Crystals of space group P3m1 that contain sulfur and their formation energies

We use the unnamed code with rVV10 to calculate the formation energies of 7 crystals of space group P3m1 that contain sulfur. The table shows the results. The column for mean atomic mass needs no calculation, since the formula alone determines it.

| crystal | mean atomic mass (u) | formation energy (eV/atom) |
|---|---|---|
| Hf4Te7S | 136.6 | -0.868 |
| HfVSe2S2 | 75.2 | -1.090 |
| TiMoSe2S2 | 61.0 | -0.941 |
| Ti2Sn2SeS7 | 53.0 | -0.896 |
| Hf2Sn2SeS7 | 74.8 | -1.063 |
| Zr2Sn2SeS7 | 60.3 | -1.069 |
| TiMoTeSeS2 | 69.1 | -0.830 |

The formation energy does not follow the mean atomic mass in any clear way here. For the formation energy, we find a mean of -0.889 eV/atom among the 3 crystals that contain titanium and a mean of -1.022 eV/atom among the others. The formation energy ranges from -1.090 eV/atom for HfVSe2S2 up to -0.830 eV/atom for TiMoTeSeS2.